The table below lists the in-plane Young's modulus and density of states near the Fermi level of 7 sheets that contain niobium, as calculated with PBEsol in the unnamed plane-wave code.

```
crystal    in-plane Young's modulus (N/m)  DOS within 0.2 eV of the Fermi level (states/eV per atom)
NbMoTe4                              43.8                                                      0.732
ZrNbSnSe6                            49.3                                                      0.286
NbSnS4                               65.5                                                      0.449
NbWTe3S                              83.2                                                      0.479
NbWSe4                               98.1                                                      0.588
Ta3NbS8                              99.5                                                      0.717
NbWS4                               119.5                                                      0.450
```

At 119.5 N/m, the in-plane Young's modulus of NbWS4 is the highest in this set. That of NbMoTe4, at 43.8 N/m, is the lowest. Within this set of crystals, the in-plane Young's modulus shows no evident dependence on the density of states near the Fermi level. The 3 crystals that contain tungsten have a mean in-plane Young's modulus of 100.3 N/m, compared with 64.5 N/m for the remaining crystals.